### Distance to the site's neighbours and change in volume per atom for point defects in crystals that contain arsenic

The values in the table are not measured but calculated: distance to the site's neighbours and change in volume per atom for 7 point defects in crystals that contain arsenic, obtained with PET-OMat-S in UPET.

| crystal | crystal structure | defect | mean distance to neighbours (Å) | change in volume (%) |
|---|---|---|---|---|
| Al2Ga2SbAs3 | Pmm2 | Ge-doped, cell of 32 atoms | 2.4601 | -1.3 |
| Al4BAs5 | R3m | Ti-doped, cell of 30 atoms | 2.4792 | 0.6 |
| In3AsPN | P3m1 | Ge-doped, cell of 54 atoms | 2.6114 | -0.1 |
| Cu6PtAs | Fm-3m | Cd-doped, cell of 32 atoms | 2.6891 | 1.3 |
| In7As5P2 | R3m | 20% Ge | 2.7236 | 0.4 |
| Ga3Sb2As | P3m1 | Ge-doped, cell of 24 atoms | 2.5044 | -0.3 |
| SrCo2As2 | I4/mmm | 10% Si | 2.2536 | -0.9 |

Of the crystals in the table, Cd-doped Cu6PtAs has the largest change in volume per atom, 1.3 %, and Ge-doped Al2Ga2SbAs3 the smallest, -1.3 %. On the whole, a larger distance to the site's neighbours goes with a larger change in volume per atom in this table. A case that runs against it is Ge-doped In3AsPN, whose distance to the site's neighbours of 2.6114 Å exceeds the 2.4792 Å of Ti-doped Al4BAs5, while its change in volume per atom of -0.1 % is smaller than the value for Ti-doped Al4BAs5, 0.6 %.